For 10 crystals that contain aluminium we calculated the maximum zone-centre phonon frequency without LO shift, minimum optical phonon frequency and mean nearest-neighbour distance with PET-MAD-S 1.6, running UPET, and the results are summarised below.

```
crystal             max. phonon at Γ, no LO shift (cm⁻¹)  min. optical phonon at Γ (cm⁻¹)  mean nearest-neighbour distance (Å)
Al2BN3 (I-4m2)                                      1015                           278.93                                 1.76
MgAl2S4 (spinel)                                     428                           138.62                                 2.42
VAlN (P4/nmm)                                        576                            95.05                                 1.98
Ti2AlPt (P3m1)                                       328                            87.89                                 2.69
CaLiAlP2 (Pmmm)                                      411                            61.34                                 2.56
YAlIn2N4 (P3m1)                                      801                            60.25                                 2.07
AlGa2SbP2 (P3m1)                                     427                            56.43                                 2.41
Al2Ga4As3N3 (P3m1)                                   753                            46.06                                 2.09
AlGa3Sb2N2 (Cmm2)                                    679                          -231.88                                 2.13
AlIn2BN4 (Cm)                                        972                          -405.05                                 1.79
```

The highest minimum optical phonon frequency belongs to Al2BN3 (278.93 cm⁻¹), the lowest minimum optical phonon frequency to AlIn2BN4 (-405.05 cm⁻¹). Knowing the minimum optical phonon frequency of a crystal here says little about its maximum zone-centre phonon frequency without LO shift. The minimum optical phonon frequency hardly separates CaLiAlP2 (61.34 cm⁻¹) from YAlIn2N4 (60.25 cm⁻¹), yet their maximum zone-centre phonon frequencies without LO shift are 411 cm⁻¹ and 801 cm⁻¹.

The phonon frequencies below give imaginary modes as negative values. Such a mode means the structure cannot be stable in this form. Whether each of these crystals can actually be made is not something these calculations show. Some exist only on paper.